For 9 phosphorus-doped crystals that contain germanium, the table shows the change in volume per atom, distance to the site's neighbours and substitution energy. These were obtained from PET-MAD-S 1.6 calculations in UPET.

| crystal | crystal structure | defect | change in volume (%) | mean distance to neighbours (Å) | substitution energy (eV) |
|---|---|---|---|---|---|
| Si3Ge3SnC | Pmm2 | P-doped, cell of 32 atoms | 3.350 | 2.39 | -1.8 |
| SiGe5 | Cm | P-doped, +1.5% biaxial strain in the (11-20) plane, cell of 24 atoms | 0.097 | 2.48 | 0.4 |
| Si3Ge7 | Imm2 | P-doped, cell of 30 atoms | -0.033 | 2.40 | 0.3 |
| Ge | P6_3/mmc | P-doped, cell of 32 atoms | -0.154 | 2.45 | 0.5 |
| Si2Ge7Sn | R3m | P-doped, cell of 30 atoms | -0.212 | 2.44 | 0.5 |
| Si2Ge | P3m1 | P-doped, cell of 54 atoms | -0.326 | 2.36 | 0.1 |
| Si7Ge | P-4m2 | P-doped, −3% biaxial strain in the (001) plane, cell of 32 atoms | -0.430 | 2.33 | -0.1 |
| Si3Ge2 | Imm2 | P-doped, cell of 30 atoms | -0.459 | 2.37 | 0.1 |
| SiGe | wurtzite | P-doped, cell of 36 atoms | -0.779 | 2.35 | 0.1 |

At the top of the range in distance to the site's neighbours stands P-doped SiGe5, with 2.48 Å. At the bottom stands P-doped Si7Ge, with 2.33 Å. Crystals with a higher substitution energy mostly have a larger distance to the site's neighbours as well. There are exceptions. Compare P-doped SiGe with P-doped Si3Ge3SnC. The substitution energy is higher for P-doped SiGe (0.1 eV) than for P-doped Si3Ge3SnC (-1.8 eV). Still, the distance to the site's neighbours of P-doped SiGe is smaller, at 2.35 Å against 2.39 Å. The defect energies assume exchange of atoms with the pure elements. The defects are neutral.